Calculated change in volume per atom and distance to the site's neighbours for point defects in crystals that contain oxygen

For 8 point defects in crystals that contain oxygen we calculated the change in volume per atom and distance to the site's neighbours with PBE+U in SIESTA, and the results are gathered in the table below.

```
crystal    crystal structure                                               defect  change in volume (%)  mean distance to neighbours (Å)
ZrTiPb2O6               Pmm2                                              8.33% N                −0.640                           2.1597
SrTiO3                    Cm  16.7% V, +0.75% biaxial strain in the (11-20) plane                −0.285                           1.9630
TiO2                   Fd-3m                           Ga-doped, cell of 24 atoms                 0.058                           1.8519
YVO4                I4_1/amd                                             16.7% Cd                 0.643                           2.4646
MgZnO2                   R3m                           Mn-doped, cell of 28 atoms                 0.878                           2.0774
Sr2HfTiO6               I4/m                                              8.33% N                 1.025                           2.0700
TiSiN2O                 P2_1                                               25% Sc                 2.323                           2.0527
HfTi3O8                 P2/m                                             6.25% Cl                 5.438                           2.4027
```

Of all the crystals in the table, YVO4 with 16.7% Cd has the largest distance to the site's neighbours at 2.4646 Å, while Ga-doped TiO2 has the smallest at 1.8519 Å. In this table the change in volume per atom and the distance to the site's neighbours show no clear relation to each other.